### Calculated elastic constant C11 and basal-plane product of resistivity and mean free path of crystals that contain iridium

The calculations covered 11 crystals that contain iridium. They were done in the unnamed code with PBEsol. The table records the elastic constant C11 and basal-plane product of resistivity and mean free path for each.

| crystal | C11 (GPa) | basal-plane product of resistivity and mean free path (×10⁻¹⁶ Ω m²) |
|---|---|---|
| NiAgIr2 (P4/mmm) | 380.9 | 5.06 |
| CuPtIrRu (P3m1) | 508.6 | 5.25 |
| NbIr (P4/mmm) | 474.4 | 5.57 |
| NbPtIrRu (P4mm) | 529.0 | 7.30 |
| Ta2CuIr (I4/mmm) | 280.0 | 8.46 |
| AlCuAgIr (P3m1) | 284.6 | 8.84 |
| AlCuIrRu (P3m1) | 393.4 | 9.41 |
| CuIr2 (I4/mcm) | 337.7 | 12.24 |
| Al3NiCuIr (P4mm) | 265.5 | 14.27 |
| SrGa2Ir3 (P6/mmm) | 258.4 | 15.90 |
| TiAl2Ir (I-4m2) | 240.3 | 25.10 |

The basal-plane product of resistivity and mean free path was largest for TiAl2Ir (25.10 ×10⁻¹⁶ Ω m²) and smallest for NiAgIr2 (5.06 ×10⁻¹⁶ Ω m²). We saw a tendency in the table. Where the basal-plane product of resistivity and mean free path was larger, the elastic constant C11 was mostly lower. An exception appeared with NbPtIrRu. Its basal-plane product of resistivity and mean free path of 7.30 ×10⁻¹⁶ Ω m² exceeded the 5.06 ×10⁻¹⁶ Ω m² of NiAgIr2. Its elastic constant C11 of 529.0 GPa was nonetheless higher than that of NiAgIr2, which was 380.9 GPa. The 4 crystals that contain aluminium had a mean basal-plane product of resistivity and mean free path of 14.41 ×10⁻¹⁶ Ω m². The others averaged 8.54 ×10⁻¹⁶ Ω m².